## Crystals of four elements: elastic constant C33, elastic constant C13, bulk modulus and shear modulus

For 8 crystals of four elements we give the elastic constant C33, elastic constant C13, bulk modulus and shear modulus. All values were computed with CHGNet 0.3.0+D3(BJ) using the chgnet package.

```
crystal,structure,C33 (GPa),C13 (GPa),bulk modulus (GPa),shear modulus (GPa)
MgZnSeS,P3m1,84.77,44.1,56,10.28
KMnTlF4,I4mm,71.45,25.6,43,13.41
CsKMnF4,I4mm,60.82,22.3,37,13.97
ZnCdSeS,P3m1,105.49,48.3,60,14.07
RbKMnF4,I4mm,70.93,24.5,43,15.81
Li2TaSbO6,R3,85.04,20.6,67,15.86
Li2TaAsO6,R3,102.90,29.3,85,35.57
Sc3In3WO12,R3,222.35,103.4,146,50.87
```

On the whole, the bulk modulus is higher where the elastic constant C33 is higher. The tendency does not hold for ZnCdSeS and Li2TaSbO6. Although ZnCdSeS has the higher elastic constant C33 of the two (105.49 GPa, 85.04 GPa), its bulk modulus of 60 GPa is lower than the 67 GPa of Li2TaSbO6. Crystals that contain oxygen (3 of them) have an average elastic constant C33 of 136.76 GPa, and the others one of 78.69 GPa. The highest elastic constant C33 belongs to Sc3In3WO12 (222.35 GPa) and the lowest to CsKMnF4 (60.82 GPa). Not every crystal here need be one that can be made, since some exist only on paper, and the calculations do not settle this.